For this report I calculated the minimum direct gaps of 19 crystals that contain yttrium, using G0W0@PBE in VASP 6.6.1, and the results are gathered in the table below. All structures had first been relaxed with PBE, and these relaxed structures were then used for the calculations. The column for mean atomic mass follows from the formula alone and did not need any calculation.

| crystal | mean atomic mass (u) | minimum direct gap (eV) |
|---|---|---|
| YGa2N3 (P3m1) | 45.1 | 1.997 |
| YScO3 (R32) | 36.4 | 6.428 |
| Y3GaN4 (P3m1) | 49.1 | 1.857 |
| LaYAlGaO6 (R3) | 42.1 | 6.402 |
| YTlO3 (R32) | 68.3 | 1.986 |
| Rb2NaYF6 (Fm-3m) | 39.7 | 9.959 |
| Y2Te2S (P-6m2) | 93.0 | 2.438 |
| YGaN2 (Cm) | 46.7 | 2.695 |
| YAlO3 (P6_3/mmc) | 32.8 | 5.748 |
| YGaIn2O6 (P-6m2) | 48.4 | 2.509 |
| RbYS2 (R-3m) | 59.6 | 4.472 |
| Y2InN3 (P-3m1) | 55.8 | 2.656 |
| Ba2YNbO6 (Fm-3m) | 55.2 | 4.386 |
| YGa2BiO6 (R3) | 53.3 | 4.282 |
| YAlN2 (R-3m) | 36.0 | 3.033 |
| YAlO3 (R32) | 32.8 | 6.084 |
| YAlN2 (P4/mmm) | 36.0 | 0.911 |
| YGa3N4 (Pm) | 44.3 | 2.188 |
| YSc2GaN4 (P4/mmm) | 38.1 | 0.953 |

No clear trend links the minimum direct gap to the mean atomic mass in this set of results. YScO3 (mean atomic mass 36.4 u) and YAlN2 (P4/mmm) (mean atomic mass 36.0 u) are nearly identical in mean atomic mass but not in minimum direct gap, which is 6.428 eV and 0.911 eV respectively. If the table is split into the 8 crystals that contain nitrogen and the remainder, the mean minimum direct gap is 2.036 eV for the first group and 4.972 eV for the second. The minimum direct gap is largest for Rb2NaYF6, at 9.959 eV, and smallest for YAlN2 (P4/mmm), at 0.911 eV.